**Films with (010) faces: surface energy and work function**

This table collects calculated surface energy and work function for 9 films with (010) faces, obtained with PBE as implemented in CP2K.

| crystal | crystal structure | film | surface energy (J/m²) | work function (eV) |
|---|---|---|---|---|
| TiTaW2(010) | Cmm2 | 4.6 Å | 2.65 | 4.640 |
| PtIrSi2(010) | P2_1/m | 5.4 Å | 1.86 | 4.875 |
| TiAl3CuPt(010) | Amm2 | 3.7 Å | 1.65 | 3.868 |
| TiAl2(010) | Cmmm | 6.0 Å | 1.58 | 4.188 |
| ZrHfNbN3(010) | Imm2 | 9.0 Å | 1.47 | 2.561 |
| HfTi2CN2(010) | Immm | 6.7 Å | 1.37 | 3.051 |
| Pd2Pt4Ge3(010) | Amm2 | 11.5 Å | 1.29 | 4.784 |
| PdPtGe2(010) | Pmn2_1 | 11.4 Å | 1.29 | 4.583 |
| Hg(010) | bcc | 14.1 Å | 0.11 | 4.163 |

In this set of crystals, the surface energy does not follow the work function in any clear way. Split by whether they contain titanium, the crystals give mean values of surface energy of 1.81 J/m² for the 4 that do and 1.20 J/m² for those that do not. TiTaW2(010) and PdPtGe2(010) have nearly the same work function (4.640 eV and 4.583 eV) but clearly different values of surface energy (2.65 J/m² and 1.29 J/m²). At 2.65 J/m², the surface energy of TiTaW2(010) is the highest in the table, while Hg(010) has the lowest, 0.11 J/m².